Crystals that contain cobalt: mean nearest-neighbour distance and bulk modulus

Listed here are 6 crystals that contain cobalt with their mean nearest-neighbour distance and bulk modulus, all calculated at the PET-OMat-S level using UPET.

```
crystal    structure  mean nearest-neighbour distance (Å)  bulk modulus (GPa)
LaAl2Co         Cmmm                               2.6463               63.97
CoPd3Si4          Pm                               2.3757              153.69
Co3Ni2Cu2       I4mm                               2.4756              172.54
FeCoPt2         Pmm2                               2.6107               89.75
Fe4Co3Pd       Im-3m                               2.5142              169.50
In2CoCu      Heusler                               2.7542              101.33
```

On the whole, the mean nearest-neighbour distance is smaller where the bulk modulus is higher. One exception is Co3Ni2Cu2, whose bulk modulus of 172.54 GPa is higher than the 153.69 GPa of CoPd3Si4, whilst its mean nearest-neighbour distance, 2.4756 Å, is larger than 2.3757 Å. Of these crystals, In2CoCu has the largest mean nearest-neighbour distance, at 2.7542 Å, whilst CoPd3Si4 has the smallest mean nearest-neighbour distance, at 2.3757 Å.